**Crystals of space group P6_3mc that contain oxygen and their volume per atom, minimum optical phonon frequency and lattice parameter c**

This table holds calculated values for 10 crystals of space group P6_3mc that contain oxygen. It gives their volume per atom, minimum optical phonon frequency and lattice parameter c. PBEsol in VASP was used.

```
crystal,volume per atom (Å³),min. optical phonon at Γ (cm⁻¹),c (Å)
CaAlBiO,22.164,44,11.82
CaAlSbO,21.253,56,11.69
CaAlAsO,18.367,76,11.24
CaAlPO,17.289,97,11.11
YInCO,15.386,56,11.07
CuCNO,11.911,-86,10.91
AlInCO,12.299,76,10.49
MgZnO2,11.869,78,10.43
YAlCO,13.201,102,10.40
ScAlCO,11.519,122,10.16
```

The largest value of the minimum optical phonon frequency is 122 cm⁻¹, for ScAlCO. The smallest is −86 cm⁻¹, for CuCNO. The lattice parameter c and the minimum optical phonon frequency tend to move in opposite directions. A larger lattice parameter c mostly goes with a lower minimum optical phonon frequency. The tendency does not hold for CaAlAsO and CuCNO. The lattice parameter c of CaAlAsO is larger (11.24 Å, against 10.91 Å for CuCNO). Its minimum optical phonon frequency is higher (76 cm⁻¹, against −86 cm⁻¹). Consider CaAlPO 97 cm⁻¹, CaAlAsO 76 cm⁻¹, CaAlSbO 56 cm⁻¹, CaAlBiO 44 cm⁻¹. One element goes down a group from each crystal to the next. The minimum optical phonon frequency falls every time. Among the crystals, 7 contain aluminium. On average, their minimum optical phonon frequency is 82 cm⁻¹. The remaining crystals average 16 cm⁻¹.

In the table, a negative phonon frequency stands for an imaginary frequency. An imaginary frequency means that the structure is not stable in this form.